## Crystals of four elements compared by effective electron mass and band gap

For 13 crystals of four elements, the effective electron mass and band gap below were computed with mBJ using VASP 6.6.1. Before these calculations, the structures were relaxed using PBE. Mean atomic mass comes from the formula, not from the calculations.

\begin{tabular}{lrrrr}
\hline
crystal & structure & electron mass (mₑ) & band gap (eV) & mean atomic mass (u) \\
\hline
Na2TaNbO6 & P4/m & 0.60 & 2.946 & 41.6 \\
RbHf2AlO6 & P4/mmm & 0.63 & 4.752 & 56.5 \\
V4Co4Si3Sn & P-43m & 0.48 & 0.783 & 53.5 \\
AlGa2InO6 & R3 & 0.33 & 4.279 & 37.7 \\
BaSrTi2O6 & Amm2 & 0.99 & 3.029 & 41.7 \\
Sr2TaGaO6 & I4/m & 1.68 & 5.240 & 52.2 \\
Al4GaInN6 & Pm & 0.29 & 2.947 & 31.4 \\
ZnBeTeSe & P3m1 & 0.28 & 2.031 & 70.2 \\
Be2GaN2Cl & P-6m2 & 0.79 & 1.869 & 25.2 \\
AlInP6O18 & P1 & 0.89 & 7.067 & 23.7 \\
Mg2Zn3Te4Se & R3m & 0.23 & 1.771 & 83.4 \\
Li2TaNbO6 & P4/m & 0.61 & 3.016 & 38.4 \\
CsRbCl2O6 & R3m & 2.01 & 7.063 & 38.5 \\
\hline
\end{tabular}

The largest effective electron mass belongs to CsRbCl2O6 (2.01 mₑ), the smallest to Mg2Zn3Te4Se (0.23 mₑ). Crystals with a larger band gap mostly have a larger effective electron mass as well. The trend fails for AlGa2InO6 against Be2GaN2Cl. With the larger band gap (4.279 eV against 1.869 eV), AlGa2InO6 has the smaller effective electron mass (0.33 mₑ against 0.79 mₑ). The 8 crystals that contain oxygen have a mean effective electron mass of 0.97 mₑ, the others one of 0.41 mₑ. The band gap hardly separates AlInP6O18 (7.067 eV) from CsRbCl2O6 (7.063 eV), but the effective electron mass does: 0.89 mₑ against 2.01 mₑ.